Here we give the density of states near the Fermi level, degree of spin polarisation near the Fermi level and maximum atomic spin moment of 9 crystals of space group P3m1 that contain sulfur. The values come from LDA calculations in CP2K. The crystal structures were relaxed beforehand with PBE+D3(BJ). The calculations do not give the mean atomic mass. We obtain it from the formula.

| crystal | DOS within 0.2 eV of the Fermi level (states/eV per atom) | degree of spin polarisation (%) | max. spin moment of an atom (μB) | mean atomic mass (u) |
|---|---|---|---|---|
| VSnSeS3 | 0.28 | 82.2 | 1.32 | 57.47 |
| CoSO | 0.96 | 30.1 | 0.29 | 35.66 |
| VPSe2S2 | 0.47 | 5.7 | 0.81 | 50.66 |
| VSnSe2S2 | 0.39 | 76.7 | 1.38 | 65.29 |
| VSn2Se3S3 | 0.27 | 68.6 | 1.44 | 69.05 |
| VAsSe2S2 | 0.48 | 20.1 | 0.85 | 57.99 |
| ScVSe2S2 | 0.44 | 15.5 | 1.00 | 52.99 |
| Ti2VSe2S4 | 0.38 | 11.3 | 0.98 | 48.10 |
| VInSe2S2 | 0.65 | 28.6 | 0.93 | 64.64 |

Of all crystals here, CoSO has the highest density of states near the Fermi level. Its value is 0.96 states/eV per atom. The lowest density of states near the Fermi level belongs to VSn2Se3S3, with 0.27 states/eV per atom. As a rule, the density of states near the Fermi level is lower where the maximum atomic spin moment is larger. The rule does not always hold. Among the departures from this tendency is VInSe2S2. Its maximum atomic spin moment of 0.93 μB exceeds the 0.81 μB of VPSe2S2, whereas its density of states near the Fermi level (0.65 states/eV per atom) is higher than the 0.47 states/eV per atom found for VPSe2S2.